Volume per atom and band gap of crystals that contain lead from calculation

Using ABINIT with PBE, we calculated the volume per atom and band gap of 17 crystals that contain lead, and the results are collected in the table. Only the formula is needed for the mean atomic mass, so it is not a result of the calculations. Densities calculated with PBE are usually slightly too low, since its volumes are slightly larger than measured.

```
crystal	structure	volume per atom (Å³)	band gap (eV)	mean atomic mass (u)
Si5PbC6	P3m1	11.699	0.197	35.0
BaTi2PbO6	Fm-3m	12.738	1.868	53.6
CaTi2PbO6	Amm2	13.222	2.335	43.9
TiSnPb2O6	P4/mmm	13.238	1.893	67.7
HfTiPb2O6	P4/mmm	13.456	1.738	73.7
ZrTiPb2O6	R3m	13.825	2.716	64.9
PbSbAsO6	P312	14.278	1.983	55.5
PbZrO3	cubic perovskite	14.709	2.324	69.3
TiSnPb2O6	Pmm2	14.876	1.924	67.7
Ti4ZnPbC2	P-6m2	14.889	0.000	61.0
PbS	rock salt	27.078	0.503	119.6
SnPbSeS	P4/mmm	27.534	0.000	109.2
SnPbSe2	R-3m	28.909	0.000	121.0
Cs2SnPbCl6	P4/mmm	36.741	1.468	80.4
CsPbBr3	cubic perovskite	43.434	1.796	116.0
Cs2SnPbI6	P4/mmm	51.377	0.872	135.3
CsPbI3	cubic perovskite	52.685	1.481	144.2
```

In general, a higher mean atomic mass goes with a larger volume per atom in this table. Consider HfTiPb2O6 and Ti4ZnPbC2. Although the mean atomic mass of HfTiPb2O6 is higher (73.7 u against 61.0 u), its volume per atom is smaller: 13.456 Å³ against 14.889 Å³.